**Crystals that contain tin compared by density and elastic constant C12**

The table below lists the density and elastic constant C12 of 13 crystals that contain tin, calculated with PBE+D3(BJ) in the unnamed plane-wave code.

```
crystal	structure	density (g/cm³)	C12 (GPa)
PtSnTe4	P3m1	8.3	49
TaSnSe4	P-3m1	7.3	31
PtSnSe2S2	P3m1	6.8	44
PtSnS4	P-3m1	6.1	47
GeSnSe4	P-3m1	5.9	36
GeSn2Se6	P-31m	5.9	30
NbSnSe2S2	P3m1	5.5	33
ZnSnSe2	R3m	5.3	24
TiSn3Se4S4	P3m1	5.1	31
Mg2SiSnO6	R3	4.8	133
TiSnSeS3	P3m1	4.6	31
ZrSn3S8	P-3m1	4.3	34
VSnS4	P-3m1	4.2	37
```

No crystal here exceeds Mg2SiSnO6 in elastic constant C12, and none falls below ZnSnSe2, whose value of 24 GPa compares with 133 GPa for Mg2SiSnO6. Within this table there is no discernible connection between the elastic constant C12 and the density. The 8 crystals that contain selenium have a mean elastic constant C12 of 32 GPa, while the remaining ones average 60 GPa.